# Calculated minimum direct gap and effective electron mass of crystals of four elements

Listed below are 9 crystals of four elements, each with its minimum direct gap and effective electron mass as calculated with MS2 in VASP. Before these calculations, the structures were relaxed with another method, r2SCAN.

```
crystal              minimum direct gap (eV)  electron mass (mₑ)
YSc2AlO6 (R-3)                          4.86                1.72
Hf2SiGeO8 (I-4)                         5.05                1.40
La2AlInO6 (R-3)                         4.68                0.72
LaZrNO2 (Pmma)                          1.49                0.51
BaSrZr2O6 (P4/mmm)                      3.87                0.51
Cs2Ba2Br3Cl3 (Pmm2)                     4.84                0.47
YScGaN3 (C2/m)                          1.27                0.39
YScAlN3 (C2/m)                          1.36                0.32
Mg6Te4SeS (C222)                        2.70                0.26
```

Of the crystals listed, Hf2SiGeO8 has the largest minimum direct gap, 5.05 eV, and YScGaN3 the smallest, 1.27 eV. As a rule, the minimum direct gap tends to be larger where the effective electron mass is larger. One exception is YScGaN3: its effective electron mass is larger than that of Mg6Te4SeS (0.39 mₑ against 0.26 mₑ), yet its minimum direct gap, 1.27 eV, is smaller than that of Mg6Te4SeS, 2.70 eV. Averaged over the 3 crystals that contain nitrogen, the minimum direct gap comes to 1.37 eV, while the others average 4.33 eV.